## Progress table: maximum zone-centre phonon frequency without LO shift, effective hole mass, lattice parameter c and volume per atom of crystals of space group Pna2_1

So far I have finished 10 crystals of space group Pna2_1. The table shows their maximum zone-centre phonon frequency without LO shift, effective hole mass, lattice parameter c and volume per atom, all calculated with PBEsol in VASP 6.6.1.

```
crystal  max. phonon at Γ, no LO shift (cm⁻¹)  hole mass (mₑ)  c (Å)  volume per atom (Å³)
LiAlO2                                 806.09             2.9  4.889                 10.12
ZnSiN2                                 923.08             1.2  5.029                 10.28
MgSiN2                                 947.47             1.4  4.994                 10.66
MgGeN2                                 771.77             0.6  5.174                 11.77
MgSiP2                                 492.72             0.4  6.324                 20.84
CdP2                                   459.76             0.5  5.161                 22.90
MgSiAs2                                400.66             0.3  6.597                 23.49
LiInSe2                                351.90             0.6  6.817                 25.93
NaInS2                                 339.47             0.7  6.702                 26.68
MgSiSb2                                346.24             0.2  7.193                 30.09
```

Among these results, NaInS2 has the lowest maximum zone-centre phonon frequency without LO shift (339.47 cm⁻¹) and MgSiN2 the highest maximum zone-centre phonon frequency without LO shift (947.47 cm⁻¹). On the whole, a lower maximum zone-centre phonon frequency without LO shift is mostly found in the crystals whose volume per atom is larger. I note an exception in MgSiN2 compared with LiAlO2: its volume per atom is larger (10.66 Å³ versus 10.12 Å³), while its maximum zone-centre phonon frequency without LO shift is higher (947.47 cm⁻¹ versus 806.09 cm⁻¹). Among the crystals that contain nitrogen, 3 in all, the maximum zone-centre phonon frequency without LO shift averages 880.77 cm⁻¹, against 456.69 cm⁻¹ for the others.